## Project table of crystals that contain indium with mean nearest-neighbour distance, effective hole mass, density and formation energy

This table holds the mean nearest-neighbour distance, effective hole mass, density and formation energy for 8 crystals that contain indium. None of it is measured: the numbers were computed with PBE, using GPAW.

| crystal | structure | mean nearest-neighbour distance (Å) | hole mass (mₑ) | density (g/cm³) | formation energy (eV/atom) |
|---|---|---|---|---|---|
| Cs2InAuCl6 | Pmn2_1 | 2.698 | 3.63 | 3.9 | -1.2812 |
| InP | zinc blende | 2.575 | 0.10 | 4.6 | -0.2587 |
| InS | Pnnm | 2.539 | 0.66 | 4.7 | -0.5263 |
| Al2Ga2InAs5 | Imm2 | 2.501 | 0.34 | 4.6 | -0.3719 |
| LiInS2 | I-42d | 2.468 | 0.60 | 3.3 | -0.9617 |
| GaInP2 | P3m1 | 2.459 | 0.18 | 4.3 | -0.2987 |
| AlInCu2Se4 | P-3m1 | 2.377 | 0.63 | 4.9 | -0.3666 |
| AlInCO | P6_3mc | 1.995 | 0.47 | 5.6 | -0.6125 |

No crystal in the table has an effective hole mass above that of Cs2InAuCl6 (3.63 mₑ) or below that of InP (0.10 mₑ). Where the formation energy is higher, the effective hole mass is usually smaller. An exception to watch for is InS. Its formation energy of -0.5263 eV/atom is above the -0.9617 eV/atom of LiInS2, and still its effective hole mass (0.66 mₑ) is larger than that of LiInS2 (0.60 mₑ).